## Crystals of space group P2_1: mean nearest-neighbour distance and formation energy

Calculations with SevenNet-0 in SevenNet give the mean nearest-neighbour distance and formation energy of the 11 crystals of space group P2_1 shown in the table.

| crystal | mean nearest-neighbour distance (Å) | formation energy (eV/atom) |
|---|---|---|
| ZrTiSe4 | 2.62 | -1.092 |
| CoRuSn2 | 2.61 | -0.025 |
| InNiCuSb | 2.60 | -0.092 |
| ZrTiS4 | 2.47 | -1.271 |
| Re2SiGe | 2.42 | -0.112 |
| NiRuGe2 | 2.41 | -0.327 |
| Ni2SiGe | 2.39 | -0.322 |
| YNbO4 | 2.04 | -3.019 |
| ZrTiO4 | 2.00 | -3.170 |
| GeSnO4 | 1.79 | -1.494 |
| SiGeO4 | 1.67 | -2.246 |

- At one end of the mean nearest-neighbour distance range stands ZrTiSe4 with 2.62 Å. At the other end stands SiGeO4 with 1.67 Å.
- Crystals with a larger mean nearest-neighbour distance tend to have a higher formation energy as well.
- An exception: ZrTiSe4 has a larger mean nearest-neighbour distance than Re2SiGe (2.62 Å and 2.42 Å), but the formation energy of ZrTiSe4, -1.092 eV/atom, is lower than that of Re2SiGe, -0.112 eV/atom.
- The series ZrTiO4 2.00 Å, ZrTiS4 2.47 Å, ZrTiSe4 2.62 Å varies only one element down a group of the periodic table. The mean nearest-neighbour distance rises at every step.